Calculated effective electron mass, band gap, volume per atom and effective hole mass for crystals that contain oxygen

Using VASP and the LDA method, we computed the effective electron mass, band gap, volume per atom and effective hole mass for 6 crystals that contain oxygen, and the table gathers them in one place.

```
crystal              electron mass (mₑ)  band gap (eV)  volume per atom (Å³)  hole mass (mₑ)
Ca4P2O (I4/mmm)                    0.26          1.012                  20.5            0.51
BaHf2PbO6 (I4mm)                   0.40          3.422                  13.9            1.00
SrHfO3 (P4/mbm)                    0.47          3.588                  13.1            1.19
BaSrTiSnO6 (P4/mmm)                0.62          1.636                  12.7            1.40
Ca2GeO4 (I4/mmm)                   0.46          3.391                  11.4            1.19
Li2TaSbO6 (R3)                     0.74          3.226                  10.2            1.87
```

In this table, the band gap and the effective electron mass show no clear relation to each other. Of all the crystals in the table, SrHfO3 has the largest band gap, at 3.588 eV, and Ca4P2O has the smallest, at 1.012 eV.